# Crystals that contain nickel: density and volume per atom

Here are 13 crystals that contain nickel together with their density and volume per atom. These values are calculated, not measured: the method is MS2, and the program is GPAW. Note the difference in kind here: the mean atomic mass comes from the formula alone, not from the calculations.

```
crystal,structure,mean atomic mass (u),density (g/cm³),volume per atom (Å³)
Ni2Pt2Si3Ge,Pm,83.1,10.1,13.7
Zr3Al3NiCu2,P-62m,60.0,6.2,16.1
Al2NiRu,Heusler,53.4,7.1,12.5
NiO,rock salt,37.3,6.8,9.2
Hf2CoNi2Si4,Imm2,71.7,7.8,15.2
LuNiSb,half-Heusler,118.5,10.1,19.5
ScNi2Sn,Heusler,70.3,7.9,14.8
Ni3Si,Cu3Au type,51.0,8.2,10.3
LiAl2Ni,Heusler,29.9,4.0,12.5
TiNiGe,Pnma,59.7,7.3,13.5
Ni3Ge,Cu3Au type,62.2,9.5,10.9
CoNi2Ge6,I4/mmm,68.0,7.6,14.8
NiSi2,fluorite,38.3,4.8,13.2
```

The 3 crystals that contain aluminium have a mean density of 5.8 g/cm³. For the others, the mean is 8.0 g/cm³. In most rows, the density is higher when the mean atomic mass is higher. This is a tendency rather than a strict rule. Compare Zr3Al3NiCu2 and Ni3Si. Zr3Al3NiCu2 has the higher mean atomic mass, 60.0 u against 51.0 u. But its density, 6.2 g/cm³, is lower than the 8.2 g/cm³ of Ni3Si. The reason Zr3Al3NiCu2 is less dense than Ni3Si, despite its heavier atoms, is the volume per atom, 16.1 Å³ for Zr3Al3NiCu2 against 10.3 Å³ for Ni3Si. Here is one more exception to the tendency. Compare Hf2CoNi2Si4 (mean atomic mass: 71.7 u, density: 7.8 g/cm³) with Ni3Ge (mean atomic mass: 62.2 u, density: 9.5 g/cm³). Of the two, Hf2CoNi2Si4 has the higher mean atomic mass, but its density is lower. Why is Hf2CoNi2Si4 less dense than Ni3Ge when its atoms are heavier? Its volume per atom of 15.2 Å³ is enough larger than the 10.9 Å³ of Ni3Ge to outweigh the extra mass.